Calculated formation energy, c-axis Drude plasma energy and elastic constant C12 of crystals that contain copper

All the values in the table below come from calculations, not measurements: PBEsol in the unnamed code was used to work out the formation energy, c-axis Drude plasma energy and elastic constant C12 of 6 crystals that contain copper.

```
crystal           formation energy (eV/atom)  c-axis Drude plasma energy (eV)  C12 (GPa)
CuAgRu (P3m1)                         0.3419                            4.964      187.2
Cu2AuSn (P3m1)                        0.2095                            8.123      105.2
CuRu5 (P-6m2)                         0.0902                            4.786      190.8
Cu2AgPt (P4mm)                       −0.0091                            6.489      124.5
La2CdCu (P4/mmm)                     −0.1930                            4.211       48.9
Al4CuRu (I422)                       −0.3214                            4.297      149.3
```

There is a tendency here: the higher the formation energy, the higher the c-axis Drude plasma energy. It does not hold for every pair. Not every pair follows this. The c-axis Drude plasma energy of CuAgRu (4.964 eV) is lower than that of Cu2AuSn (8.123 eV), even though CuAgRu has a higher formation energy, 0.3419 eV/atom against 0.2095 eV/atom. The highest formation energy in this table is that of CuAgRu, 0.3419 eV/atom, while the lowest is that of Al4CuRu, −0.3214 eV/atom.